### Sheets that contain bismuth: net spin moment per atom, mean nearest-neighbour distance and band gap

Calculated values of net spin moment per atom, mean nearest-neighbour distance and band gap for 8 sheets that contain bismuth are collected in the table. The calculations used PBE in GPAW.

| crystal | net moment per atom (μB) | mean nearest-neighbour distance (Å) | band gap (eV) |
|---|---|---|---|
| ZrTiBi2Br2 | 0.07 | 2.760 | 0.00 |
| FeBiSbTe4 | 0.57 | 2.938 | 0.00 |
| MnBiSbSe4 | 0.71 | 2.782 | 0.34 |
| CoBiSbTe4 | 0.15 | 2.864 | 0.00 |
| MnBi2Te2Se2 | 0.71 | 2.882 | 0.56 |
| MnBiSbS4 | 0.71 | 2.660 | 0.59 |
| NiBiSbTe4 | 0.24 | 2.897 | 0.00 |
| MnBi2Se4 | 0.71 | 2.806 | 0.55 |

The band gap and the net spin moment per atom tend to rise together: a crystal whose band gap is larger usually has a larger net spin moment per atom. Taking the 4 crystals that contain manganese as one group, their mean band gap is 0.51 eV, against 0.00 eV for the rest.